Record of lattice parameter a and density for crystals of space group Fm-3m

Calculated values of lattice parameter a and density for 9 crystals of space group Fm-3m are given below. All runs used PBEsol+D3 in GPAW.

```
crystal  a (Å)  density (g/cm³)
Ti3Sn     6.43             6.55
Ti3Ta     6.36             8.38
Ta3Ru     6.34            16.75
Ti3Al     6.29             4.54
Ti3Si     6.14             4.93
AlCu3     5.71             7.79
Fe3Ge     5.61             9.02
AlNi3     5.56             7.83
Mn3Si     5.55             7.50
```

- The lattice parameter a was largest for Ti3Sn (6.43 Å) and smallest for Mn3Si (5.55 Å).
- In this table, knowing the density of a crystal said little about its lattice parameter a.
- For the 4 crystals that contain titanium, the mean lattice parameter a came to 6.30 Å. For the remaining crystals it came to 5.75 Å.